The elastic constant C44 and bulk modulus of 8 crystals that contain aluminium are shown below. They were computed with SevenNet at the SevenNet-l3i5 level.

| crystal | structure | C44 (GPa) | bulk modulus (GPa) |
|---|---|---|---|
| TiAlCo8Mo2 | P3m1 | 43.6 | 218.2 |
| LiAlSn2O6 | R3 | 70.9 | 142.7 |
| VAl3N | Pm-3m | 39.4 | 94.3 |
| ScAlSe3 | P6_3/mmc | 35.3 | 62.9 |
| ScAlN2 | P3m1 | 55.5 | 153.7 |
| AlGaBi2 | P3m1 | 9.8 | 38.6 |
| Al2InAsP2 | P3m1 | 27.3 | 61.9 |
| AlCdSbSe | R3m | 13.8 | 42.7 |

The table shows a tendency. The higher the elastic constant C44, the higher the bulk modulus, in most cases. The tendency does not hold for LiAlSn2O6 and TiAlCo8Mo2. The elastic constant C44 of LiAlSn2O6 is higher: 70.9 GPa against 43.6 GPa. But its bulk modulus is lower: 142.7 GPa against 218.2 GPa. Of the crystals in the table, LiAlSn2O6 has the highest elastic constant C44, at 70.9 GPa. AlGaBi2 has the lowest, at 9.8 GPa.